Point defects in crystals that contain germanium: gap between filled and empty levels and defect formation energy

This table gives calculated values of gap between filled and empty levels and defect formation energy for 10 point defects in crystals that contain germanium. The calculations were done with PBEsol in VASP.

```
crystal     crystal structure                                                               defect  gap between filled and empty levels (eV)  defect formation energy (eV)
Si5Ge3                     Cm                    Ge-on-Si antisite (site 2 of 5), cell of 32 atoms                                      0.45                           0.0
Si2Ge                    P3m1                    Si-on-Ge antisite (site 2 of 4), cell of 36 atoms                                      0.40                           0.0
GeSn3O8                  Cmmm                    Ge-on-Sn antisite (site 1 of 2), cell of 48 atoms                                      0.72                           0.3
Ge3Sn3N8                 R-3m                                  Sn-on-Ge antisite, cell of 28 atoms                                      0.86                           0.6
Si2GeSn                 P-4m2  Si vacancy, +2% biaxial strain in the (001) plane, cell of 31 atoms                                      0.00                           1.9
MgGeN2                    R3m                                  Ge-on-Mg antisite, cell of 28 atoms                                      0.00                           2.1
Si7Ge                      Cm                                         Ge vacancy, cell of 31 atoms                                      0.23                           2.7
Si3Ge                     R3m                 Si vacancy (next to 3 Ge and 1 Si), cell of 27 atoms                                      0.00                           2.9
Si7Ge5                   P3m1                           Ge vacancy (site 4 of 5), cell of 35 atoms                                      0.00                           3.3
Si3Ge2SnN8                 C2                            N vacancy (site 1 of 4), cell of 27 atoms                                      0.00                           4.0
```

The mean gap between filled and empty levels is 0.15 eV for the 7 crystals that contain silicon, and 0.53 eV for those that do not. The gap between filled and empty levels and the defect formation energy tend to move in opposite directions in this table, although not without exception. Compare the Sn-on-Ge antisite in Ge3Sn3N8 with the Si-on-Ge antisite in Si2Ge. Although the Sn-on-Ge antisite in Ge3Sn3N8 has the larger gap between filled and empty levels of the two (0.86 eV and 0.40 eV), its defect formation energy of 0.6 eV is higher than the 0.0 eV of the Si-on-Ge antisite in Si2Ge. The defect energies are for neutral defects, with atoms exchanged with the pure elements.